Young's modulus, elastic constant C33, Poisson's ratio and transverse speed of sound of crystals of three elements

Here we look at 14 crystals of three elements. For each one, the Young's modulus, elastic constant C33, Poisson's ratio and transverse speed of sound were computed with SevenNet-l3i5, using SevenNet 0.13.0, and the results are collected in the table.

```
crystal              Young's modulus (GPa)  C33 (GPa)  Poisson's ratio  transverse speed of sound (km/s)
CrW3O12 (P4/mmm)                    233.41        505            0.255                              3.98
ZrVC2 (P4/mmm)                      380.29        489            0.229                              5.03
Co2RhIr (P3m1)                      269.81        480            0.336                              2.75
Co3Ni2Ag (P-3m1)                    177.47        303            0.337                              2.68
Nb5Al2C3 (R-3m)                     207.15        278            0.313                              3.48
TaCo2Ir (P4/mmm)                    188.80        273            0.368                              2.12
Fe7Pd6Pt (P4/mmm)                   133.89        272            0.358                              2.18
Ta3Al3N8 (P-6)                       94.68        244            0.378                              2.37
WMoC (I-4m2)                        208.59        234            0.353                              2.46
Mg4Ga2O7 (P6_3/mmc)                 128.22        228            0.342                              3.52
Co2NiSn (P4/mmm)                    161.85        203            0.332                              2.54
Ca3HgO4 (P4/mmm)                    140.14        182            0.275                              3.15
Ca2Ti2O5 (P4/mmm)                   160.13        153            0.293                              4.02
SrPbF4 (R-3m)                        75.29        103            0.310                              2.20
```

Scanning the Young's modulus column, you will find the largest value for ZrVC2, at 380.29 GPa, and the smallest for SrPbF4, at 75.29 GPa. Sort the rows by Young's modulus and the elastic constant C33 mostly climbs along with it, so a higher Young's modulus usually means a higher elastic constant C33. Ca2Ti2O5 and Ta3Al3N8 run against this tendency. Ca2Ti2O5 has the higher Young's modulus of the two (160.13 GPa and 94.68 GPa), while its elastic constant C33 is lower (153 GPa and 244 GPa). We can also point to WMoC and Co3Ni2Ag as an exception. The values of Young's modulus are 208.59 GPa and 177.47 GPa, so WMoC has the higher Young's modulus. Its elastic constant C33, though, is lower than that of Co3Ni2Ag, with 234 GPa against 303 GPa. Splitting the table helps here. Crystals that contain carbon, 3 in all, average 265.34 GPa in Young's modulus, and the rest average 160.34 GPa.